Data set: volumes per atom of crystals that contain aluminium

For 11 crystals that contain aluminium, we report the volumes per atom as obtained from calculations with PBE+U, run in VASP. No calculation is needed for the mean atomic mass, which is obtained from the composition given by the formula.

| crystal | structure | mean atomic mass (u) | volume per atom (Å³) |
|---|---|---|---|
| KVAl10O17 | Cm | 21.8 | 11.2 |
| LiAlNiF6 | P321 | 23.0 | 10.4 |
| Al2CuO4 | spinel | 25.9 | 9.7 |
| Mn3Al2InO9 | Cmc2_1 | 31.8 | 10.8 |
| Gd2Al15Ga3Pd6 | R32 | 60.3 | 18.0 |
| Gd2Al9RhIr2 | Cmcm | 74.6 | 17.0 |
| GdAlGa6In3 | R-3c | 86.1 | 22.9 |
| Ba3Gd2Al5Sn | P-6m2 | 89.1 | 29.5 |
| EuAl4Ga2Pt6 | Immm | 120.8 | 16.9 |
| EuAl2In2Pt4 | P6_3/mmc | 135.1 | 20.1 |
| La2Eu3Al2Ir3 | I2_13 | 136.4 | 25.3 |

The mean atomic masses and volumes per atom in the table broadly rise together, so that a crystal with a higher mean atomic mass usually also has a larger volume per atom. One departure from this trend is Al2CuO4: its mean atomic mass of 25.9 u is higher than that of KVAl10O17 (21.8 u), yet its volume per atom, 9.7 Å³, is smaller than the 11.2 Å³ of KVAl10O17.

The crystals EuAl4Ga2Pt6 and Gd2Al15Ga3Pd6 likewise depart from the tendency. Although EuAl4Ga2Pt6 has the higher mean atomic mass of the two, 120.8 u against 60.3 u for Gd2Al15Ga3Pd6, it shows the smaller volume per atom, 16.9 Å³ against 18.0 Å³. Splitting the table into the 3 crystals that contain oxygen and all others gives mean volumes per atom of 10.6 Å³ and 20.0 Å³, respectively.